**Computed bulk modulus and longitudinal speed of sound of crystals that contain hafnium**

The data cover 9 crystals that contain hafnium. Their bulk modulus and longitudinal speed of sound were computed in MACE 0.3.16 at the MACE-MPA-0 level. The mean atomic mass is not a result of the calculations. It follows from the formula.

| crystal | bulk modulus (GPa) | mean atomic mass (u) | longitudinal speed of sound (km/s) |
|---|---|---|---|
| HfTaGe2 (P4/mmm) | 131.7 | 126 | 4.2 |
| Zr2HfO (C2/c) | 147.4 | 94 | 5.1 |
| HfTaNi6 (P-6m2) | 204.6 | 89 | 5.2 |
| HfMoCN (P-6) | 240.6 | 75 | 5.5 |
| ZrHfNO (R3m) | 218.7 | 75 | 5.6 |
| Hf3Sn3N8 (Imm2) | 163.5 | 72 | 5.4 |
| HfNbO4 (P2_1/c) | 206.4 | 56 | 6.4 |
| HfTi2NbN4 (Pmm2) | 256.7 | 53 | 7.0 |
| HfZn2GeO6 (R3) | 164.7 | 48 | 6.2 |

As a rule, a higher mean atomic mass comes with a lower longitudinal speed of sound. The trend is clear but not strict. ZrHfNO and Hf3Sn3N8 go against this tendency. ZrHfNO has the higher mean atomic mass of the two (75 u against 72 u). Yet its longitudinal speed of sound is higher (5.6 km/s against 5.4 km/s). The longitudinal speed of sound ranges from 4.2 km/s for HfTaGe2 to 7.0 km/s for HfTi2NbN4.